**Table of maximum shift of a host atom, defect formation energy and maximum gap near the Fermi level for aluminium interstitials**

The table below lists the maximum shift of a host atom, defect formation energy and maximum gap near the Fermi level of 11 aluminium interstitials, which we calculate with PBE in VASP.

\begin{tabular}{lrrrrr}
\hline
crystal & crystal structure & defect & max. shift of a host atom (Å) & defect formation energy (eV) & max. gap near the Fermi level (eV) \\
\hline
AlCl3 & R-3c & Al interstitial, cell of 33 atoms & 1.144 & 8.7 & 1.804 \\
Al5GaN6 & Cm & Al interstitial, cell of 37 atoms & 1.187 & 8.0 & 1.154 \\
Mg3Al2N4 & C2/c & Al interstitial, cell of 37 atoms & 0.427 & 5.8 & 1.822 \\
Al3InO6 & R3 & Al interstitial, cell of 41 atoms & 0.471 & 4.7 & 2.534 \\
ScAlN2 & P3m1 & Al interstitial, cell of 49 atoms & 1.089 & 4.6 & 0.731 \\
Al3As2P & I-4m2 & Al interstitial, cell of 31 atoms & 0.167 & 3.6 & 1.210 \\
Al2AsP & R3m & Al interstitial, cell of 29 atoms & 0.212 & 3.4 & 0.607 \\
Al4GaAs5 & R3m & Al interstitial, cell of 31 atoms & 0.201 & 3.3 & 0.313 \\
NbAlPb2O6 & P4/mmm & Al interstitial, cell of 31 atoms & 0.335 & 2.9 & 0.876 \\
Al7GaP2N6 & Cm & Al interstitial, cell of 33 atoms & 0.816 & 2.9 & 0.328 \\
AlInAsP & R3m & Al interstitial, cell of 29 atoms & 0.519 & 2.8 & 0.507 \\
\hline
\end{tabular}

- Of all crystals in the table, the Al interstitial in Al3InO6 has the largest maximum gap near the Fermi level (2.534 eV) and the Al interstitial in Al4GaAs5 the smallest (0.313 eV).
- In most cases, a larger maximum gap near the Fermi level goes together with a higher defect formation energy.
- One departure is seen for the Al interstitial in Al3InO6, whose maximum gap near the Fermi level of 2.534 eV is larger than the 1.804 eV of the Al interstitial in AlCl3, while its defect formation energy of 4.7 eV is lower than the 8.7 eV of the Al interstitial in AlCl3.
- A nearly equal maximum gap near the Fermi level (1.804 eV for the Al interstitial in AlCl3, 1.822 eV for the Al interstitial in Mg3Al2N4) does not bring a similar defect formation energy here, since the values are 8.7 eV and 5.8 eV.